You'll find 12 point defects in crystals that contain tellurium listed below together with their distance to the site's neighbours and maximum gap near the Fermi level, each calculated with PBEsol using CP2K.

| crystal | crystal structure | defect | mean distance to neighbours (Å) | max. gap near the Fermi level (eV) |
|---|---|---|---|---|
| SnTe | rock salt | 12.5% S | 3.07 | 0.237 |
| Sn2Pb4Te5Se | P3m1 | Ge-doped, cell of 36 atoms | 3.12 | 0.289 |
| VAg3Te4 | P-43m | As-doped, cell of 32 atoms | 2.49 | 0.324 |
| CdTe | wurtzite | 5.56% Ge | 2.64 | 0.361 |
| Sc2Te2Se | – | 12.5% Ge, sheet | 2.59 | 0.405 |
| BaTe | CsCl type | Br-doped, cell of 32 atoms | 3.70 | 0.445 |
| GeTe | – | 5.56% Sb, sheet | 3.02 | 0.562 |
| ZnCdTe2 | P-4m2 | Hg-doped, cell of 32 atoms | 2.83 | 0.565 |
| PbTe | rock salt | Lu-doped, cell of 32 atoms | 3.08 | 0.801 |
| ZnTe | zinc blende | 3.7% Cl | 2.65 | 0.808 |
| WMoTeS3 | – | 16.7% Ta, sheet | 2.42 | 1.389 |
| Cs2TeCl6 | Fm-3m | Bi-doped, cell of 36 atoms | 2.65 | 2.270 |

The maximum gap near the Fermi level is largest for Bi-doped Cs2TeCl6, at 2.270 eV, and smallest for SnTe with 12.5% S, at 0.237 eV. Comparing distance to the site's neighbours with maximum gap near the Fermi level across these crystals, I find no recognisable pattern.